Films that contain nitrogen: mean nearest-neighbour distance and surface energy

In this experiment 18 films that contain nitrogen were calculated with PET-OMat-S in UPET 0.3.1, and their mean nearest-neighbour distance and surface energy are set out below.

```
crystal           crystal structure    film  mean nearest-neighbour distance (Å)  surface energy (J/m²)
CaN2(100)                    I4/mmm   7.1 Å                                1.608                  0.551
Ga3AsN2(100)                  I-4m2   5.3 Å                                2.030                  0.858
Sc3InN4(110)                 P4/mmm   9.0 Å                                2.209                  0.985
Zr2NbN3(010)                   Immm   6.8 Å                                2.211                  1.054
Ti2CrN3(110)                 I4/mmm   4.2 Å                                2.027                  1.059
ScN(001)                  rock salt  11.3 Å                                2.205                  1.161
ZrTi2N3(010)                   Immm   4.4 Å                                2.088                  1.165
ScAl2InN4(11-20)               P3m1   8.3 Å                                1.919                  1.335
ScAlN2(11-20)                  P3m1  10.0 Å                                1.913                  1.335
AlIn2N3(010)                   Imm2  10.2 Å                                1.984                  1.487
ZnGeN2(100)                  Pna2_1  10.9 Å                                1.869                  1.522
HfN(10-10)                NiAs type  10.9 Å                                2.230                  1.538
LiSi2N3(110)                 Cmc2_1   4.6 Å                                1.732                  1.608
MoN(11-20)                 P6_3/mmc   5.7 Å                                2.073                  1.921
CrMo3N4(11-20)                P-6m2   5.6 Å                                2.018                  1.940
Nb2CN(100)                     Imm2   6.0 Å                                2.111                  2.631
TiN(110)                  rock salt   9.0 Å                                2.050                  2.647
Hf2CN(010)                     C2/m   6.5 Å                                2.125                  2.870
```

- Between mean nearest-neighbour distance and surface energy the table reveals no consistent trend.
- The highest surface energy belongs to Hf2CN(010) (2.870 J/m²) and the lowest to CaN2(100) (0.551 J/m²).
- Ga3AsN2(100) and CrMo3N4(11-20) have almost the same mean nearest-neighbour distance (2.030 Å and 2.018 Å) but a clearly different surface energy (0.858 J/m² and 1.940 J/m²).